**Calculated values for crystals that contain indium: elastic constant C13 and volume per atom**

Each of the 11 crystals that contain indium in the table has been treated with PBEsol in VASP, and the elastic constant C13 and volume per atom given there are the results of these calculations.

| crystal | C13 (GPa) | volume per atom (Å³) |
|---|---|---|
| AlIn2As2N (I-4m2) | 63.61 | 21.66 |
| ScAl2InN4 (P4/mmm) | 148.96 | 10.34 |
| InAlSb2 (P-4m2) | 37.00 | 31.83 |
| KIn2TlC2 (P-6m2) | 15.33 | 21.20 |
| In3Br2Cl (P-6m2) | 23.14 | 32.53 |
| AlInB2N4 (R3m) | 101.41 | 9.24 |
| InCu2Au (P-3m1) | 106.74 | 15.78 |
| ScAlIn2N4 (P3m1) | 107.53 | 13.90 |
| AlInBi2 (P-4m2) | 31.17 | 34.86 |
| AlGa2In2Sb5 (R3m) | 26.67 | 31.17 |
| In2SbP (R3m) | 30.22 | 29.86 |

Of the crystals listed, ScAl2InN4 has the highest elastic constant C13, at 148.96 GPa, and KIn2TlC2 the lowest, at 15.33 GPa. A larger volume per atom generally goes along with a lower elastic constant C13 in this table.

Counter to this trend, the volume per atom of InAlSb2 (31.83 Å³) is larger than that of KIn2TlC2 (21.20 Å³), and yet the elastic constant C13 of InAlSb2 (37.00 GPa) is higher than that of KIn2TlC2 (15.33 GPa). A further exception is provided by ScAlIn2N4 and AlInB2N4. Although ScAlIn2N4 has the larger volume per atom (13.90 Å³ against 9.24 Å³), its elastic constant C13 is higher than that of AlInB2N4 (107.53 GPa against 101.41 GPa). Of the crystals listed, 4 contain nitrogen. Their mean elastic constant C13 is 105.38 GPa, against 38.61 GPa for the remainder.